## Surface energy, mean nearest-neighbour distance and ionisation energy for a set of films that contain silicon

The table below lists the surface energy, mean nearest-neighbour distance and ionisation energy of 8 films that contain silicon. All values were calculated with PBEsol in VASP 6.6.1.

```
crystal	crystal structure	film	surface energy (J/m²)	mean nearest-neighbour distance (Å)	ionisation energy (eV)
SiO2(0001)	P3_121	10.9 Å	2.40	1.5991	8.35
ZnSiN2(11-20)	R-3m	7.1 Å	2.35	1.9001	4.61
SiGeN2O(010)	Cc	11.3 Å	1.91	1.6890	6.64
SiC(010)	Cm	5.9 Å	1.00	1.6948	4.87
In2Si2O7(110)	C2/m	15.6 Å	0.92	1.7256	7.31
CaLi4MgSi2(11-20)	R3m	11.2 Å	0.79	2.6148	3.64
Li4SiGeO6(010)	Cm	9.5 Å	0.60	1.7447	6.03
CdSiCS(11-20)	P3m1	10.0 Å	0.42	2.0351	4.84
```

The highest surface energy in the table belongs to SiO2(0001), at 2.40 J/m². At the other end, CdSiCS(11-20) has the lowest surface energy, at 0.42 J/m². Looking down the table, you will see that a lower surface energy mostly comes with a larger mean nearest-neighbour distance, although not in every case. A case that breaks the pattern is ZnSiN2(11-20). Its mean nearest-neighbour distance of 1.9001 Å is larger than the 1.6948 Å of SiC(010), and yet its surface energy, at 2.35 J/m², is higher than the 1.00 J/m² of SiC(010). SiGeN2O(010) and SiC(010) are almost equal in mean nearest-neighbour distance, at 1.6890 Å and 1.6948 Å. In surface energy they are clearly apart, at 1.91 J/m² and 1.00 J/m².